# Calculated maximum gap near the Fermi level, outward shift of the neighbours and maximum shift of a host atom of antimony vacancies

Below are calculated values for 13 antimony vacancies. The table gives the maximum gap near the Fermi level, outward shift of the neighbours and maximum shift of a host atom, computed with rVV10 in the unnamed code.

| crystal | crystal structure | defect | max. gap near the Fermi level (eV) | mean outward shift of neighbours (Å) | max. shift of a host atom (Å) |
|---|---|---|---|---|---|
| SbAsS3 | C2/m | Sb vacancy, cell of 29 atoms | 0.883 | 0.115 | 0.837 |
| ScGe2SbTe5 | P3m1 | Sb vacancy, cell of 35 atoms | 0.556 | −0.095 | 0.205 |
| GeSb2Te2S2 | R3m | Sb vacancy (site 1 of 2), cell of 27 atoms | 0.524 | 0.016 | 0.321 |
| Ge2Sb2Te5 | P-3m1 | Sb vacancy, cell of 35 atoms | 0.522 | −0.037 | 0.279 |
| GeBi2Sb2Te7 | P3m1 | Sb vacancy (site 2 of 2), cell of 35 atoms | 0.388 | −0.025 | 0.216 |
| Bi2Sb2Te5S | Cm | Sb vacancy (site 1 of 2), cell of 29 atoms | 0.371 | −0.065 | 0.141 |
| GeSnSb4Te8 | R-3m | Sb vacancy (site 2 of 2), cell of 41 atoms | 0.322 | −0.029 | 0.276 |
| GeSb4Te7 | P-3m1 | Sb vacancy (site 2 of 2), cell of 35 atoms | 0.316 | −0.012 | 0.225 |
| Bi2Sb2Te3Se3 | R3m | Sb vacancy (site 2 of 2), cell of 29 atoms | 0.300 | 0.002 | 0.113 |
| GeSb2Te2Se2 | R3m | Sb vacancy (next to 6 Se), cell of 27 atoms | 0.295 | 0.065 | 0.392 |
| GeSb2S4 | R3m | Sb vacancy (site 2 of 2), cell of 27 atoms | 0.279 | 0.109 | 0.505 |
| PbSb4Te7 | P-3m1 | Sb vacancy (site 2 of 2), cell of 35 atoms | 0.246 | −0.011 | 0.220 |
| GeBiSbTe4 | R3m | Sb vacancy, cell of 27 atoms | 0.241 | −0.033 | 0.290 |

The maximum gap near the Fermi level ranges from 0.241 eV for the Sb vacancy in GeBiSbTe4 to 0.883 eV for the Sb vacancy in SbAsS3. The maximum gap near the Fermi level does not follow the outward shift of the neighbours in any clear way here. The mean maximum gap near the Fermi level is 0.514 eV for the 4 crystals that contain sulfur, and 0.354 eV for the others.